Listed below are 10 oxygen interstitials together with their gap between filled and empty levels, defect formation energy and maximum shift of a host atom. The values come from PBEsol calculations performed in the unnamed code.

| crystal | crystal structure | defect | gap between filled and empty levels (eV) | defect formation energy (eV) | max. shift of a host atom (Å) |
|---|---|---|---|---|---|
| Ag2BiO3 | Pc | O interstitial, cell of 25 atoms | 0.00 | 0.798 | 0.869 |
| Zn5Cd2Se2S5 | R3m | O interstitial, cell of 43 atoms | 1.22 | 0.265 | 0.541 |
| Al5GaP6 | Cm | O interstitial, cell of 49 atoms | 1.51 | -1.863 | 0.471 |
| AlP | wurtzite | O interstitial, cell of 49 atoms | 1.64 | -1.827 | 0.430 |
| Ba2ZrTiO6 | Pmm2 | O interstitial, cell of 41 atoms | 2.41 | 0.999 | 0.683 |
| NbAlO4 | Pbcn | O interstitial, cell of 49 atoms | 2.60 | 2.342 | 0.567 |
| Ba3SrMo4O16 | P1 | O interstitial, cell of 25 atoms | 3.00 | 0.998 | 0.802 |
| MgO | wurtzite | O interstitial, cell of 37 atoms | 3.15 | 1.347 | 0.772 |
| ZrO2 | P2_1/c | O interstitial, cell of 25 atoms | 3.51 | 6.569 | 0.685 |
| AlN | wurtzite | O interstitial, cell of 49 atoms | 3.91 | 1.237 | 0.542 |

Crystals with a larger gap between filled and empty levels tend to have a higher defect formation energy as well, although the trend is not without exceptions. The O interstitial in Al5GaP6 and the O interstitial in Ag2BiO3 run counter to this tendency. The O interstitial in Al5GaP6 has the larger gap between filled and empty levels of the two, 1.51 eV against 0.00 eV, but a lower defect formation energy, -1.863 eV against 0.798 eV. Likewise, the O interstitial in AlN has a larger gap between filled and empty levels than the O interstitial in NbAlO4 (3.91 eV and 2.60 eV, respectively), but a lower defect formation energy (1.237 eV and 2.342 eV). Each defect is neutral, and its energy is stated for atoms exchanged with the pure elements.